Here we look at 9 point defects in crystals that contain sulfur. For each one, PBEsol calculations in VASP gave the maximum gap near the Fermi level, maximum shift of a host atom and outward shift of the neighbours shown in the table.

| crystal | crystal structure | defect | max. gap near the Fermi level (eV) | max. shift of a host atom (Å) | mean outward shift of neighbours (Å) |
|---|---|---|---|---|---|
| Hf2SnS6 | – | Sn-on-S antisite (next to 2 Hf and 1 Sn), sheet, cell of 27 atoms | 0.4 | 0.593 | 0.18 |
| CsLuS2 | P6_3/mmc | S vacancy, cell of 31 atoms | 1.3 | 0.078 | 0.08 |
| Li3SbS3 | R-3 | S vacancy, cell of 27 atoms | 1.1 | 0.333 | 0.07 |
| NbCu3Se2S2 | Cmm2 | Cu vacancy (site 2 of 2), cell of 31 atoms | 1.4 | 0.083 | 0.02 |
| Ag2S | Cmcm | S-on-Ag antisite (3-fold site), −1% biaxial strain in the (001) plane, cell of 24 atoms | 0.7 | 0.285 | -0.03 |
| Rb4GeS4 | P-43m | S vacancy, cell of 35 atoms | 1.4 | 0.287 | -0.09 |
| Mn2SeS | R-3m | S-on-Se antisite, cell of 28 atoms | 0.3 | 0.123 | -0.12 |
| ScBiSO2 | P-6m2 | Sc-on-Bi antisite, cell of 30 atoms | 1.8 | 0.170 | -0.13 |
| ZnS | R3m | S vacancy (site 4 of 4), cell of 31 atoms | 1.7 | 0.545 | -0.22 |

In this table, maximum shift of a host atom and maximum gap near the Fermi level show no clear relation.